### Minimum direct gaps across a set of crystals of space group P2_1/m

These 9 crystals of space group P2_1/m are listed with their minimum direct gaps, which we calculated with HSE06@PBE in GPAW 26.7.0. Structure relaxation was done first, with rev-vdW-DF2, and the values here build on those structures. The mean atomic mass is not a calculated result. It follows directly from the formula.

```json
[
  {"crystal": "Ca3SO6", "mean atomic mass (u)": 24.83, "minimum direct gap (eV)": 5.34},
  {"crystal": "MgSnO2", "mean atomic mass (u)": 43.75, "minimum direct gap (eV)": 3.28},
  {"crystal": "GeSnTeSe", "mean atomic mass (u)": 99.48, "minimum direct gap (eV)": 0.88},
  {"crystal": "GeSnS2", "mean atomic mass (u)": 63.86, "minimum direct gap (eV)": 1.53},
  {"crystal": "MoSnO5", "mean atomic mass (u)": 42.09, "minimum direct gap (eV)": 4.56},
  {"crystal": "PdSeO3", "mean atomic mass (u)": 46.68, "minimum direct gap (eV)": 2.92},
  {"crystal": "MoO3", "mean atomic mass (u)": 35.99, "minimum direct gap (eV)": 4.28},
  {"crystal": "Cd3SO6", "mean atomic mass (u)": 46.53, "minimum direct gap (eV)": 1.62},
  {"crystal": "Sn2SeS", "mean atomic mass (u)": 87.11, "minimum direct gap (eV)": 1.17}
]
```

Looking at minimum direct gap, the range runs from 0.88 eV for GeSnTeSe up to 5.34 eV for Ca3SO6. Minimum direct gap and mean atomic mass roughly move against each other: where the minimum direct gap is larger, the mean atomic mass is mostly lower. Take MoSnO5 and MoO3: the minimum direct gap is larger for MoSnO5 (4.56 eV against 4.28 eV), but the mean atomic mass is higher (42.09 u against 35.99 u).